The table below gives the defect formation energy and maximum shift of a host atom of 12 point defects in crystals that contain oxygen, as calculated with SevenNet-0+D3(BJ) in SevenNet 0.13.0.

\begin{tabular}{lrrrr}
\hline
crystal & crystal structure & defect & defect formation energy (eV) & max. shift of a host atom (Å) \\
\hline
MgCd3O4 & P-43m & Cd interstitial, cell of 33 atoms & 1.83 & 2.374 \\
ScInO3 & P6\_3/mmc & Sc interstitial, cell of 31 atoms & -0.44 & 0.970 \\
Si3GeO8 & C2 & O vacancy (site 4 of 4), cell of 23 atoms & 5.29 & 0.945 \\
ZrHfO4 & I4\_1/a & H interstitial, cell of 25 atoms & 1.65 & 0.483 \\
MgZn5O6 & P3m1 & Zn vacancy (site 3 of 5), cell of 35 atoms & 5.47 & 0.425 \\
Ba2ZnGe2O7 & P-42\_1m & Ba vacancy, cell of 23 atoms & 9.87 & 0.389 \\
LiBO2 & I-42d & H interstitial, cell of 33 atoms & 2.91 & 0.295 \\
InGaZnO4 & R3m & O vacancy (next to 1 Ga and 3 In), cell of 27 atoms & 4.84 & 0.258 \\
AlGa2InO6 & Cm & In-on-Ga antisite (6-fold site), cell of 30 atoms & 0.59 & 0.186 \\
AlGaCu2O4 & C2/m & Al vacancy, +2.4\% biaxial strain in the (10-10) plane, cell of 31 atoms & 9.41 & 0.172 \\
Zn5CdO6 & P3m1 & Li interstitial, cell of 37 atoms & -1.49 & 0.171 \\
Bi2SO2 & I4/mmm & O vacancy, cell of 24 atoms & 3.33 & 0.161 \\
\hline
\end{tabular}

The defect formation energy is highest for the Ba vacancy in Ba2ZnGe2O7 (9.87 eV) and lowest for the Li interstitial in Zn5CdO6 (−1.49 eV). No clear relation between the maximum shift of a host atom and the defect formation energy can be seen in this table. The maximum shift of a host atom is almost equal for the Al vacancy in AlGaCu2O4 (0.172 Å) and the Li interstitial in Zn5CdO6 (0.171 Å), whereas the defect formation energy differs clearly, at 9.41 eV against −1.49 eV.